Crystals of space group I4/m: minimum direct gap, volume per atom and density

The minimum direct gap, volume per atom and density of 9 crystals of space group I4/m were computed at the PBE level with Quantum ESPRESSO. The table below collects the results.

| crystal | minimum direct gap (eV) | volume per atom (Å³) | density (g/cm³) |
|---|---|---|---|
| MgMoPb2O6 | 2.02 | 12.924 | 8.1 |
| HfCd2SnO6 | 1.14 | 12.944 | 7.9 |
| Sr2TaBiO6 | 2.76 | 15.119 | 7.3 |
| Sr2BiAsO6 | 2.44 | 14.016 | 6.6 |
| Sr2HfTiO6 | 2.72 | 13.077 | 6.3 |
| Sr2NbBiO6 | 2.24 | 15.111 | 6.3 |
| Sr2VBiO6 | 0.95 | 14.108 | 6.3 |
| BaTiO3 | 2.72 | 15.747 | 4.9 |
| K4NaCl5 | 4.98 | 30.400 | 1.9 |

A larger minimum direct gap generally went together with a larger volume per atom. Against this tendency, the volume per atom of Sr2HfTiO6 (13.077 Å³) was smaller than that of Sr2NbBiO6 (15.111 Å³), even though its minimum direct gap was larger (2.72 eV against 2.24 eV). The largest minimum direct gap was found for K4NaCl5, at 4.98 eV. The smallest minimum direct gap belonged to Sr2VBiO6, at 0.95 eV. For Sr2VBiO6 0.95 eV, Sr2NbBiO6 2.24 eV, Sr2TaBiO6 2.76 eV, in which one element moved down its group, the minimum direct gap went up at every step.